We calculated work function and net spin moment per atom for 8 films that contain boron. The method was PBEsol, and the program was VASP.

```
crystal       crystal structure                     film  work function (eV)  net moment per atom (μB)
FeB(110)               I4_1/amd                    6.2 Å                 5.3                     0.695
CrB2(10-11)              P6/mmm                    9.6 Å                 5.2                     0.000
FeNiB2(010)              P2_1/m                    6.0 Å                 5.2                     0.126
CrB(001)                   Cmcm                   14.5 Å                 4.8                     0.127
FeNi3B2(110)               Fmm2                    5.4 Å                 4.7                     0.465
Mn2AlB2(100)               Cmmm                    7.2 Å                 4.6                     0.577
FeCoB(110)                 Fmmm                    7.1 Å                 4.6                     1.008
AlCo3B2(010)                  –  11 Å, Al at the surface                 3.1                     0.076
```

Knowing the work function of a crystal here says little about its net spin moment per atom. For the work function, AlCo3B2(010) marks the low end of the table and FeB(110) the high end.